**The elastic constant C33, minimum optical phonon frequency, elastic constant C12 and density of crystals that contain antimony**

In this example, the unnamed code and PBE were used to calculate the elastic constant C33, minimum optical phonon frequency, elastic constant C12 and density for 8 crystals that contain antimony, and the results are collected in the table below.

```
crystal,structure,C33 (GPa),min. optical phonon at Γ (cm⁻¹),C12 (GPa),density (g/cm³)
K4TaSbO6,P3,107.42,58,38,4.303
LaMgBiSb,P4/nmm,69.54,48,36,7.002
In4SbAsP2,R3m,94.81,31,34,5.030
LiSbS3,R3c,82.96,91,26,3.603
Ca4BiSbO,I4mm,59.78,66,25,4.532
Bi5Sb3,R3m,32.14,27,25,8.315
Ga6BiSb5,P-4m2,68.76,33,16,5.597
K4ZnSbAs,R3m,34.59,30,8,2.440
```

Next, compare elastic constant C12 and elastic constant C33. In this table, a higher elastic constant C12 usually goes along with a higher elastic constant C33. Not every pair follows it. Compare Bi5Sb3 and Ga6BiSb5: the elastic constant C12 of Bi5Sb3 is 25 GPa, that of Ga6BiSb5 is 16 GPa, but for the elastic constant C33 we find 32.14 GPa for Bi5Sb3 and 68.76 GPa for Ga6BiSb5, so the elastic constant C33 of Bi5Sb3 is lower. Looking down the column, K4TaSbO6 has the highest elastic constant C33 in the table (107.42 GPa), while Bi5Sb3 has the lowest (32.14 GPa).